## Maximum atomic spin moment and density of states near the Fermi level in a set of point defects in crystals that contain selenium

Here we look at 6 point defects in crystals that contain selenium. Their maximum atomic spin moment and density of states near the Fermi level were calculated with PBE+D3(BJ) in GPAW and are given in the table.

```
crystal	crystal structure	defect	max. spin moment of an atom (μB)	DOS within 0.4 eV of the Fermi level (states/eV per atom)
GeSeS	P3m1	S vacancy (site 2 of 2), cell of 23 atoms	0.0	0.2
VWSeS3	P3m1	Te-doped, cell of 24 atoms	0.7	0.3
VMoSeS3	P3m1	Se vacancy, cell of 23 atoms	0.7	0.4
VSeS	P3m1	25% Br	0.8	0.4
V2SeS3	P3m1	Te-doped, cell of 24 atoms	0.8	0.5
VSbSe4	P-6m2	Ti-doped, cell of 24 atoms	1.0	0.5
```

As a rule of thumb for this table, the density of states near the Fermi level is higher in crystals whose maximum atomic spin moment is larger.